**Band gaps of crystals that contain barium**

Here we have 10 crystals that contain barium, and the table gives their band gaps as we calculate them with r2SCAN in VASP. Before these calculations, we relax the crystal structures with a different method, PBE. Unlike the other columns, the mean atomic mass follows from the formula rather than from the calculations.

```
crystal,structure,band gap (eV),mean atomic mass (u)
Ba2PbO4,Pbam,1.38,78.0
Ba2NbBiO6,P4/mmm,0.00,67.3
BaSrTi2O6,Cm,2.69,41.7
Cs2BaPbCl6,P4/mmm,3.27,82.3
Ba3C,P6_3/mcm,0.00,106.0
Ba2ZrTiO6,Fm-3m,2.71,51.0
BaMgB8,Pmn2_1,0.00,24.8
Ba3MgP2O,P4/mmm,0.88,73.5
BaTaO3,cubic perovskite,0.00,73.3
BaCuSbF,P4/nmm,0.00,85.4
```

Knowing the mean atomic mass of a crystal here tells us little about its band gap. A calculation like this does not settle whether all these crystals can be made. Some of them exist only on paper.